Here are 12 crystals of two elements with their densities of states near the Fermi level. These values come from LDA calculations run in GPAW. The crystal structures were relaxed beforehand with PBEsol, not with the method used for these values. Keep in mind that the mean atomic mass comes from the formula, not from the calculations.

| crystal | DOS within 0.2 eV of the Fermi level (states/eV per atom) | mean atomic mass (u) |
|---|---|---|
| Au5Sn (R32) | 0.26 | 183.93 |
| ZnAu3 (Cu3Au type) | 0.31 | 164.07 |
| NiRu5 (P-6m2) | 0.96 | 94.01 |
| Cd2C (antifluorite) | 0.13 | 78.94 |
| TaO2 (P4_2/mnm) | 0.40 | 70.98 |
| Cu3Se2 (P-42_1m) | 0.80 | 69.72 |
| Cr2Se3 (R-3) | 0.19 | 68.18 |
| Si2Sn (P6/mmm) | 0.53 | 58.29 |
| BeCu2 (cubic Laves) | 0.35 | 45.37 |
| Co2C (Pnnm) | 0.84 | 43.29 |
| NbO2 (rutile) | 0.50 | 41.63 |
| NiSi2 (fluorite) | 0.29 | 38.29 |

In this table I can't see any clear relation between mean atomic mass and density of states near the Fermi level. If you sort by density of states near the Fermi level, NiRu5 comes out on top with 0.96 states/eV per atom and Cd2C at the bottom with 0.13 states/eV per atom.